Calculated lattice parameter a and longitudinal speed of sound of crystals with the rock-salt structure

This section collects lattice parameter a and longitudinal speed of sound for 11 crystals with the rock-salt structure. All values are my own GFN1-xTB results from tblite 0.8.0.

<table>
<tr><th>crystal</th><th>a (Å)</th><th>longitudinal speed of sound (km/s)</th></tr>
<tr><td>VC</td><td>4.12</td><td>7.86</td></tr>
<tr><td>InP</td><td>5.44</td><td>5.27</td></tr>
<tr><td>VN</td><td>4.05</td><td>5.84</td></tr>
<tr><td>TiN</td><td>4.19</td><td>8.13</td></tr>
<tr><td>AgBr</td><td>5.86</td><td>3.34</td></tr>
<tr><td>BeSe</td><td>4.93</td><td>6.65</td></tr>
<tr><td>BAs</td><td>4.51</td><td>6.61</td></tr>
<tr><td>GeC</td><td>4.40</td><td>6.81</td></tr>
<tr><td>AgCl</td><td>5.58</td><td>3.70</td></tr>
<tr><td>TiC</td><td>4.28</td><td>9.53</td></tr>
<tr><td>SiGe</td><td>5.28</td><td>6.04</td></tr>
</table>

I see a general tendency for the lattice parameter a to decrease as the longitudinal speed of sound increases. GeC and VN go against this: GeC has the higher longitudinal speed of sound of the two (6.81 km/s against 5.84 km/s), yet its lattice parameter a is larger (4.40 Å against 4.05 Å).